### Calculated density of states near the Fermi level, work function and surface energy for films that contain tantalum

The table lists the density of states near the Fermi level, work function and surface energy of 9 films that contain tantalum, calculated with r2SCAN in GPAW.

| crystal | crystal structure | film | DOS within 0.2 eV of the Fermi level (states/eV per atom) | work function (eV) | surface energy (J/m²) |
|---|---|---|---|---|---|
| TaSi2C3(11-20) | P3m1 | 7.0 Å | 0.3 | 4.240 | 1.23 |
| TaW3Si8(001) | C2/m | 11.9 Å | 0.4 | 4.356 | 2.44 |
| Ta2W2Mo(010) | Cm | 4.5 Å | 1.2 | 4.622 | 3.05 |
| TiTaC(11-20) | P3m1 | 4.6 Å | 0.8 | 3.593 | 3.12 |
| Ta2W2Mo3(110) | C2/m | 13.1 Å | 0.6 | 4.485 | 3.43 |
| Zr2TaC3(10-10) | P-3m1 | 8.4 Å | 0.3 | 3.582 | 3.47 |
| Ta2MoCN2(010) | Amm2 | 13.6 Å | 0.4 | 4.486 | 3.55 |
| TiTa2C3(001) | Immm | 18.7 Å | 0.3 | 3.997 | 3.87 |
| TaAg(001) | P4/nmm | 18.1 Å | 0.9 | 4.659 | 4.07 |

TaAg(001) has the largest work function in the table, 4.659 eV, and Zr2TaC3(10-10) has the smallest, 3.582 eV. Crystals with a higher density of states near the Fermi level mostly have a larger work function as well.

An exception is TiTaC(11-20), whose density of states near the Fermi level of 0.8 states/eV per atom is higher than that of TaW3Si8(001) (0.4 states/eV per atom), while its work function, 3.593 eV, is smaller than that of TaW3Si8(001), 4.356 eV. The 5 crystals that contain carbon have a mean work function of 3.980 eV, while the others have one of 4.530 eV.